Data memo: Young's modulus, Debye temperature and density of crystals of four elements

This table collects Young's modulus, Debye temperature and density for 17 crystals of four elements, all obtained from PET-OMat-S calculations in UPET.

\begin{tabular}{lrrr}
\hline
crystal & Young's modulus (GPa) & elastic Debye temperature (K) & density (g/cm³) \\
\hline
Mg2HgSe2S (I-4m2) & 44.70 & 214 & 4.54 \\
La2Ni4SiGe3 (Amm2) & 116.68 & 318 & 7.31 \\
TiNbCr2O8 (Cmmm) & 243.07 & 667 & 4.72 \\
Ti4Al3Si4Ge (C2) & 162.66 & 525 & 4.15 \\
Y2TiMnO6 (P2\_1/m) & 181.87 & 531 & 5.20 \\
In2BSb2As (P3m1) & 56.59 & 217 & 5.56 \\
Fe8Te6SeS (Amm2) & 44.71 & 201 & 6.20 \\
Sr2ZnAsP (Cmc2\_1) & 66.54 & 275 & 4.31 \\
Ru2Sb2TeS (P2\_1) & 183.63 & 364 & 8.07 \\
TiNiWMo (F-43m) & 166.79 & 325 & 10.90 \\
Al2Ga4As3P3 (P1) & 106.52 & 382 & 4.05 \\
KEuCu5Pd5 (Cmm2) & 110.31 & 291 & 8.26 \\
HgPbTeSe (P3m1) & 8.76 & 68 & 6.50 \\
YAlIn2N4 (Cmmm) & 216.47 & 506 & 6.80 \\
AlGaNiRu (P4mm) & 211.49 & 447 & 8.17 \\
ZnCd3Te2Se2 (Cm) & 42.62 & 182 & 5.42 \\
Zn2Cd2Te3Se (P3m1) & 41.57 & 180 & 5.41 \\
\hline
\end{tabular}

The extremes of Young's modulus are 243.07 GPa for TiNbCr2O8 and 8.76 GPa for HgPbTeSe. The Young's modulus and the Debye temperature tend to rise together. Where the Young's modulus is higher, the Debye temperature is mostly higher. Compare Ru2Sb2TeS and Ti4Al3Si4Ge. The Young's modulus is 183.63 GPa for Ru2Sb2TeS and 162.66 GPa for Ti4Al3Si4Ge, and the Debye temperature is 364 K for Ru2Sb2TeS and 525 K for Ti4Al3Si4Ge. The crystal with the higher Young's modulus thus has the lower Debye temperature, against the tendency. For the 5 crystals that contain selenium, the mean Young's modulus is 36.47 GPa, compared with 151.88 GPa for the others.